# Survey of volume per atom and lattice parameter c across crystals of space group I-42d that contain tellurium

For each of 7 crystals of space group I-42d that contain tellurium, the volume per atom and lattice parameter c given in the table were obtained from WC calculations carried out with SIESTA 5.4.2.

| crystal | volume per atom (Å³) | c (Å) |
|---|---|---|
| GaCuTe2 | 27.576 | 12.0762 |
| GaAgTe2 | 30.197 | 12.1881 |
| InCuTe2 | 30.349 | 12.5221 |
| AlAgTe2 | 30.055 | 12.1090 |
| AgInTe2 | 33.717 | 12.8674 |
| MgCdTe2 | 34.157 | 13.0116 |
| B2TeC | 11.638 | 8.8079 |

Ranked by lattice parameter c, the crystals fall in precisely the order they take when ranked by volume per atom.